This file holds density and formation energy for 12 crystals of space group P-3m1. The values come from MACE-MPA-0+D3(BJ) calculations run in MACE. These calculations do not show whether all of these crystals can be made. Some exist only on paper.

\begin{tabular}{lrr}
\hline
crystal & density (g/cm³) & formation energy (eV/atom) \\
\hline
Mg2ZnS3 & 3.5 & -1.27 \\
KNaSeO4 & 3.2 & -1.58 \\
In2TeSe & 5.5 & -0.37 \\
CaH2O2 & 2.3 & -2.11 \\
LaLuO3 & 8.5 & -3.70 \\
CaMg2As2 & 3.5 & -0.97 \\
SrMg2As2 & 3.9 & -0.98 \\
NaAg3C2O6 & 4.8 & -1.09 \\
Lu2GaInO6 & 7.8 & -2.66 \\
GeSn3Se8 & 5.9 & -0.35 \\
Al2CdSnO6 & 5.4 & -2.24 \\
BaMg2As2 & 4.2 & -0.95 \\
\hline
\end{tabular}

The formation energy does not follow the density in any clear way in these data. In the series CaMg2As2 3.5 g/cm³, SrMg2As2 3.9 g/cm³, BaMg2As2 4.2 g/cm³, one element moves down its group. The density rises at each step.